Using the unnamed code, I obtained the density, volume per atom and band gap of 15 crystals that contain lithium at the PBEsol level. These calculated values are listed in the table.

```
crystal      structure  density (g/cm³)  volume per atom (Å³)  band gap (eV)
SrCa5Li3Pt3         Cm            4.490                27.555           0.00
LiYS2            I-42d            2.681                24.767           2.83
Li2MgSiSe3S         Cm            3.139                22.169           2.35
LiErSe2           R-3m            6.299                21.889           0.00
LiTa2AgSe6          R3            7.232                21.824           0.47
LiNbSe3            R3c            5.206                21.482           0.45
LiAuSe        P6_3/mmc            8.050                19.450           0.00
Li4AgBr2Cl3       Immm            3.569                18.692           2.82
Li2AgSb          F-43m            5.766                17.531           0.23
LiSc2Ir        Heusler            7.110                16.878           0.00
LiAu2        CdI2 type           14.100                15.737           0.00
LiBiTeO6          Imma            5.231                15.502           0.32
Li8S3O           Pm-3m            1.761                13.178           2.90
Li4NbCu3O8        C2/m            4.839                 9.422           0.00
NaLi3F4          Pm-3m            2.641                 9.417           7.77
```

As a rule, though not without exception, a crystal with a larger band gap has a lower density here. I find a departure from this tendency in LiTa2AgSe6 and SrCa5Li3Pt3. The band gap is 0.47 eV for LiTa2AgSe6 and 0.00 eV for SrCa5Li3Pt3, so it is larger for LiTa2AgSe6, yet the density of LiTa2AgSe6, 7.232 g/cm³, is higher than the 4.490 g/cm³ of SrCa5Li3Pt3.